This table collects PBEsol results for the refractive index, mean nearest-neighbour distance, formation energy and effective electron mass of 6 crystals of four elements. I performed the calculations with the unnamed plane-wave code.

| crystal | structure | long-wavelength refractive index | mean nearest-neighbour distance (Å) | formation energy (eV/atom) | electron mass (mₑ) |
|---|---|---|---|---|---|
| Sr2SiGeN4 | I-4 | 2.341 | 1.98 | -0.9613 | 0.3 |
| YSc2In2N5 | R3m | 3.056 | 2.29 | -1.0868 | 0.5 |
| TiSnPb2O6 | Fm-3m | 2.681 | 2.13 | -1.9009 | 0.3 |
| TaNbV2O10 | Pm | 2.378 | 1.77 | -2.5329 | 1.3 |
| KLiNb2O6 | R3m | 2.277 | 1.98 | -2.5636 | 0.8 |
| La3LuAl4O12 | Im-3m | 2.199 | 2.03 | -3.3355 | 0.5 |

I observe a tendency for the formation energy to increase along with the refractive index, with some exceptions. Compare TiSnPb2O6 and Sr2SiGeN4. The refractive index of TiSnPb2O6 is higher (2.681 against 2.341), but its formation energy is lower (-1.9009 eV/atom against -0.9613 eV/atom), contrary to the tendency. The calculations say nothing about whether each of these crystals can be produced, and some have so far only been described on paper.